The table below lists the maximum zone-centre phonon frequency without LO shift and formation energy of 11 crystals that contain tungsten, all calculated with PBEsol in the unnamed plane-wave code.

| crystal | structure | max. phonon at Γ, no LO shift (cm⁻¹) | formation energy (eV/atom) |
|---|---|---|---|
| TiTaW2 | Cmm2 | 225.16 | 0.00 |
| NbW | CsCl type | 235.49 | -0.05 |
| Nb4W5 | P-3m1 | 245.40 | -0.07 |
| Ti2CuW | P4/mmm | 296.65 | -0.08 |
| Ta3Al2W3 | R32 | 322.79 | -0.11 |
| W3Mo2C5 | P-6m2 | 745.07 | -0.24 |
| BaWSe4 | I4_1/a | 317.02 | -0.76 |
| ZrTiW2N4 | I-4m2 | 631.73 | -0.95 |
| Ta2WN3 | P-62m | 675.01 | -1.02 |
| MgZnW2O6 | R3 | 707.28 | -1.90 |
| WO2 | P4_2/mnm | 741.68 | -1.96 |

No crystal in the table exceeds W3Mo2C5 in maximum zone-centre phonon frequency without LO shift (745.07 cm⁻¹), and none falls below TiTaW2 (225.16 cm⁻¹). Compare the maximum zone-centre phonon frequency without LO shift with the formation energy: where the first is higher, the second is usually lower. The tendency does not hold for W3Mo2C5 and Ta2WN3. The maximum zone-centre phonon frequency without LO shift of W3Mo2C5 is higher, 745.07 cm⁻¹ against 675.01 cm⁻¹, but its formation energy, -0.24 eV/atom, is higher than that of Ta2WN3, -1.02 eV/atom.